We report calculated density and volume per atom for 14 crystals of space group Cm. Calculations used PBEsol in VASP 6.6.1. Mean atomic masses are derived from the formulae and do not result from the calculations.

| crystal | density (g/cm³) | volume per atom (Å³) | mean atomic mass (u) |
|---|---|---|---|
| AlGa2Sb3 | 5.10 | 28.8 | 89 |
| Si4SnC5 | 4.28 | 11.3 | 29 |
| Mg3SeS2 | 2.53 | 23.7 | 36 |
| SnPb3Te2Se2 | 7.79 | 30.8 | 144 |
| SiSn4Pb3 | 6.66 | 35.0 | 141 |
| Au4Pb2SbAsP2 | 10.22 | 23.7 | 146 |
| Si5GeSn2C2 | 4.31 | 18.3 | 47 |
| AlGa2In2As5 | 5.16 | 24.8 | 77 |
| ZrTi2VO8 | 4.07 | 12.4 | 30 |
| Hf2TiVO8 | 6.19 | 13.1 | 49 |
| HgPb4SeS4 | 7.87 | 26.1 | 124 |
| Si3Ge5SnPb | 5.29 | 24.3 | 77 |
| Hf2Ta3C5 | 13.37 | 11.9 | 96 |
| Ta3NbSe10 | 6.15 | 27.5 | 102 |

SiSn4Pb3 has the largest volume per atom in the table (35.0 Å³), and Si4SnC5 has the smallest volume per atom (11.3 Å³). A higher mean atomic mass is mostly accompanied by a larger volume per atom. Compared with AlGa2Sb3, Au4Pb2SbAsP2 has a higher mean atomic mass (146 u against 89 u), while its volume per atom is smaller (23.7 Å³ against 28.8 Å³). Mean volume per atom: 13.8 Å³ for the 3 crystals that contain carbon, 24.6 Å³ for the rest.